Point defects in crystals that contain germanium: maximum gap near the Fermi level and defect formation energy

This page gathers maximum gap near the Fermi level and defect formation energy for 11 point defects in crystals that contain germanium. None of these numbers are measured. They come from r2SCAN calculations run in GPAW.

| crystal | crystal structure | defect | max. gap near the Fermi level (eV) | defect formation energy (eV) |
|---|---|---|---|---|
| Si4GeSn | C222_1 | Ge-on-Si antisite (next to 2 Ge and 2 Sn), cell of 24 atoms | 0.60 | -0.08 |
| Si4Ge | Imma | Si-on-Ge antisite, cell of 30 atoms | 0.68 | -0.07 |
| SiGe4 | C2/m | Ge-on-Si antisite, cell of 30 atoms | 0.65 | -0.03 |
| Si7Ge | Pm | Ge-on-Si antisite (site 1 of 7), cell of 32 atoms | 0.48 | 0.07 |
| Si6Ge5C | Cm | He interstitial, cell of 37 atoms | 0.44 | 1.25 |
| Ge6Te5Se | Cm | Ge-on-Te antisite (site 3 of 5), cell of 36 atoms | 0.46 | 1.58 |
| Ge4Te3Se | Cm | Te vacancy (site 2 of 2), cell of 23 atoms | 0.39 | 1.86 |
| Ge2SnTe2Se | Cm | Te vacancy (site 2 of 2), cell of 23 atoms | 0.35 | 1.96 |
| Si3Ge3N8 | R-3m | N vacancy (next to 3 Ge and 1 Si), cell of 27 atoms | 1.37 | 4.16 |
| SiGe | wurtzite | Ar interstitial, cell of 37 atoms | 0.64 | 4.62 |
| Ge3N4 | P31c | Ge vacancy (site 1 of 2), cell of 27 atoms | 0.84 | 9.22 |

The defect formation energy ranges from -0.08 eV for the Ge-on-Si antisite in Si4GeSn up to 9.22 eV for the Ge vacancy in Ge3N4. In this table there is no clear relation between maximum gap near the Fermi level and defect formation energy. The maximum gap near the Fermi level of the Ge-on-Si antisite in SiGe4 (0.65 eV) is very close to that of the Ar interstitial in SiGe (0.64 eV). Their defect formation energy, -0.03 eV and 4.62 eV, is clearly different. These are neutral defects. Atoms removed or added are exchanged with the pure elements, and the energies refer to that.